## Computed effective electron mass, mean nearest-neighbour distance and effective hole mass of crystals of three elements

Here are the calculated effective electron mass, mean nearest-neighbour distance and effective hole mass for 8 crystals of three elements, obtained with rVV10 in Quantum ESPRESSO 7.5.

| crystal | structure | electron mass (mₑ) | mean nearest-neighbour distance (Å) | hole mass (mₑ) |
|---|---|---|---|---|
| HfPtSi | half-Heusler | 1.1 | 2.66 | 0.395 |
| MgHfAs2 | I-42d | 0.9 | 2.63 | 1.322 |
| Rb2CaH4 | I4/mmm | 0.8 | 2.42 | 1.412 |
| CdCO3 | R-3c | 0.5 | 1.51 | 1.703 |
| MgSnS2 | P4/nmm | 0.5 | 2.62 | 1.139 |
| SiGeP2 | P3m1 | 0.4 | 2.33 | 0.444 |
| In2ICl | Amm2 | 0.3 | 3.05 | 0.343 |
| HgPbS2 | P3m1 | 0.2 | 2.67 | 0.672 |

As a tendency, a larger mean nearest-neighbour distance goes with a smaller effective hole mass. MgHfAs2 and SiGeP2 go against this. The mean nearest-neighbour distance of MgHfAs2 is larger (2.63 Å against 2.33 Å), but its effective hole mass is larger (1.322 mₑ against 0.444 mₑ). HfPtSi and MgHfAs2 show that a similar mean nearest-neighbour distance need not mean a similar effective hole mass: 2.66 Å and 2.63 Å, but 0.395 mₑ and 1.322 mₑ. Of the crystals in the table, CdCO3 has the largest effective hole mass, 1.703 mₑ, and In2ICl the smallest effective hole mass, 0.343 mₑ.